Outward shift of the neighbours, defect formation energy and maximum shift of a host atom of point defects in crystals that contain aluminium

This table holds the calculated outward shift of the neighbours, defect formation energy and maximum shift of a host atom of 15 point defects in crystals that contain aluminium. The calculations were done in UPET 0.3.1 at the PET-OMat-S level.

| crystal | crystal structure | defect | mean outward shift of neighbours (Å) | defect formation energy (eV) | max. shift of a host atom (Å) |
|---|---|---|---|---|---|
| Al2CuS4 | – | S vacancy (next to 3 Cu), sheet, cell of 27 atoms | 0.54 | 0.24 | 0.542 |
| Y3Sc2Al3O12 | Ia-3d | Sc-on-Al antisite, cell of 80 atoms | 0.17 | -0.40 | 0.191 |
| AlGa2P3 | P3m1 | Ga-on-P antisite (site 1 of 6), cell of 36 atoms | 0.09 | 2.46 | 0.129 |
| Y2ScAlN4 | R3m | N vacancy (site 1 of 8), cell of 47 atoms | 0.08 | 3.49 | 0.079 |
| ZrAl3 | I4/mmm | Zr-on-Al antisite (site 2 of 3), cell of 32 atoms | 0.03 | 0.07 | 0.057 |
| AlInCu2Se4 | P-3m1 | In vacancy, cell of 31 atoms | 0.02 | 2.71 | 0.675 |
| Al2CoIr | P4/mmm | Ir-on-Al antisite, cell of 32 atoms | 0.02 | 2.58 | 0.097 |
| AlGaSbAs | P3m1 | Al-on-As antisite, cell of 36 atoms | 0.01 | 2.02 | 0.094 |
| Ti4Al3Ga | Cmmm | Al vacancy (next to 3 Al, 1 Ga and 8 Ti), cell of 31 atoms | -0.01 | 2.48 | 0.029 |
| Al4Ga3As7 | R3m | Al-on-Ga antisite (site 1 of 3), cell of 42 atoms | -0.01 | -0.29 | 0.010 |
| Al2PtRh | P4/mmm | Rh-on-Pt antisite, −2.25% biaxial strain in the (001) plane, cell of 32 atoms | -0.02 | -0.23 | 0.026 |
| AlInAsP | P3m1 | P vacancy, cell of 35 atoms | -0.06 | 3.11 | 0.930 |
| Al4CuIr | I422 | Ir vacancy, cell of 23 atoms | -0.08 | 2.63 | 0.137 |
| Al7As3P4 | R3m | As vacancy (site 3 of 3), cell of 41 atoms | -0.18 | 3.50 | 0.269 |
| Zn2Al3GaO8 | Cm | Al-on-Zn antisite (site 2 of 2), cell of 28 atoms | -0.18 | -2.17 | 0.262 |

Averaged over the 3 crystals that contain copper, the outward shift of the neighbours is 0.16 Å. For the remaining crystals the mean is 0.00 Å. There is no clear connection between the outward shift of the neighbours and the defect formation energy of these crystals.

The defect energies are for neutral defects, with atoms exchanged with the pure elements.